A table of computed bulk modulus, formation energy and band gap for crystals of four elements

This table gives computed bulk modulus, formation energy and band gap for 14 crystals of four elements. The calculations used PBEsol as implemented in VASP 6.6.1. The band gaps here come from PBEsol. Such values are usually smaller than measured ones. Some of these crystals exist only on paper. The calculations do not show which of them can be made.

```
crystal      structure  bulk modulus (GPa)  formation energy (eV/atom)  band gap (eV)
AuGe2SbTe5        P3m1               62.13                       -0.06          0.000
GaInSbAs          Pmm2               52.95                       -0.13          0.000
Ga3InSb2As2       P3m1               55.68                       -0.15          0.000
CuBSeS             P-4              113.31                       -0.27          1.498
Al2Ga3SbAs4        R3m               64.87                       -0.27          0.000
Sn4TeSeS6          R3m               38.62                       -0.36          0.164
Li2CuPS4           I-4               48.52                       -0.75          2.100
HfNbW2N4          P3m1              345.19                       -0.85          0.000
YScIn2N4         I-4m2              179.41                       -0.88          1.178
Ba3SrLi4P4        C2/m               43.95                       -0.96          0.914
CsRbSnCl6        F-43m               11.99                       -1.57          2.535
SrZnSbF         P4/nmm               50.64                       -1.78          0.000
BaHf2PbO6         Pmm2              160.62                       -3.07          3.515
Ba2TiNbO6       P4/mmm              178.72                       -3.11          0.000
```

The table gives no clear link between the band gap and the bulk modulus. At 345.19 GPa, HfNbW2N4 shows the highest bulk modulus of the set. CsRbSnCl6 shows the lowest, with 11.99 GPa.